Calculated values of surface energy, ionisation energy, electron affinity and mean nearest-neighbour distance for 19 films with (100) faces are collected in the table. The calculations used r2SCAN in VASP.

```
crystal          crystal structure    film  surface energy (J/m²)  ionisation energy (eV)  electron affinity (eV)  mean nearest-neighbour distance (Å)
Pb2SeS(100)                 P4/nmm   4.2 Å                    0.2                    4.97                    3.07                                2.772
CaLaAlO4(100)                 I4mm   7.4 Å                    1.4                    4.95                    1.27                                2.012
ScTaO4(100)                  I-4m2   7.8 Å                    0.9                    7.35                    3.37                                1.943
SiO2(100)                   rutile   6.3 Å                    1.4                    9.15                    3.64                                1.721
KMgBi(100)                  P4/nmm   7.3 Å                    0.5                    3.69                    2.97                                3.126
Hg5TeSe4(100)                I-4m2   4.4 Å                    0.1                    5.39                    4.16                                2.616
Ga2InSb3(100)                I-4m2   4.4 Å                    0.4                    4.93                    3.99                                2.648
FeB2(100)                     Pnma   4.8 Å                    2.7                    5.32                    5.20                                1.768
NaNO2(100)                    Imm2   5.3 Å                    0.3                    5.57                    2.95                                1.543
Sr2TiSnO6(100)              P4/mbm   8.5 Å                    1.3                    6.43                    3.65                                2.039
CdCu2GeSe4(100)              I-42m   5.7 Å                    0.7                    5.44                    4.42                                2.338
Al2O3(100)                    C2/m   5.7 Å                    0.8                    7.31                    2.13                                1.781
NaCuSe(100)                 P4/nmm   4.0 Å                    0.5                    2.72                    2.36                                2.508
GaAlN2(100)                 Pca2_1  13.6 Å                    2.2                    5.84                    3.21                                1.860
In3SbAsP(100)                 Imm2   8.7 Å                    0.5                    4.90                    4.00                                2.621
BaZrS3(100)                   Pnma  14.2 Å                    0.6                    6.14                    4.61                                2.597
GeO2(100)                     Pbcn   6.5 Å                    1.8                    8.82                    6.23                                1.823
Al3Ga2Sb5(100)                Imm2   4.4 Å                    0.5                    5.24                    3.70                                2.611
MgZn3CdSe5(100)               Imm2   6.1 Å                    0.5                    5.85                    3.72                                2.455
```

With 3.126 Å, KMgBi(100) has the largest mean nearest-neighbour distance in the table, while NaNO2(100) has the smallest, 1.543 Å. On the whole, the crystals with a higher ionisation energy are those with a smaller mean nearest-neighbour distance, with some exceptions. Compare ScTaO4(100) with NaNO2(100): ScTaO4(100) has the higher ionisation energy, 7.35 eV against 5.57 eV, and still its mean nearest-neighbour distance (1.943 Å) is larger than that of NaNO2(100) (1.543 Å).